Collected below are the density and longitudinal speed of sound of 15 crystals of space group C2/m, obtained from PET-OMat-S calculations carried out with UPET. As for the mean atomic mass, it follows from the formula alone and is not a product of the calculations.

```
crystal     mean atomic mass (u)  density (g/cm³)  longitudinal speed of sound (km/s)
NbW6                      170.85           17.277                               5.040
Fe3NiPt2                  102.73           12.945                               4.627
FePd3                      93.78           11.097                               4.617
In2Ni3Sn2                  91.88            8.386                               4.166
Ca2HfPtO6                  54.97            7.439                               5.542
Ni2BC                      35.05            7.073                               6.625
CoNi2Sn2S2                 68.27            6.944                               4.328
Y6ScInN8                   50.33            5.922                               7.093
Sc5In2N7                   39.46            5.484                               7.879
FeMoB8                     23.83            4.978                              10.261
Li3Co2NiO6                 24.45            4.855                               6.510
YSc4N5                     33.88            4.615                               8.921
YSc2Al3N6                  28.65            4.328                               8.440
SrCaZn4P4                  51.31            4.218                               5.301
TiAl6Ni                    33.56            3.705                               6.777
```

- The table shows a general tendency for the longitudinal speed of sound to decrease with increasing mean atomic mass, even if individual crystals depart from it.
- Counter to this trend, the mean atomic mass of Sc5In2N7 (39.46 u) is higher than that of Li3Co2NiO6 (24.45 u), and yet the longitudinal speed of sound of Sc5In2N7 (7.879 km/s) is higher than that of Li3Co2NiO6 (6.510 km/s).
- Another departure concerns NbW6, whose mean atomic mass of 170.85 u is higher than the 91.88 u of In2Ni3Sn2. Even so, the longitudinal speed of sound of NbW6 (5.040 km/s) is higher than that of In2Ni3Sn2 (4.166 km/s).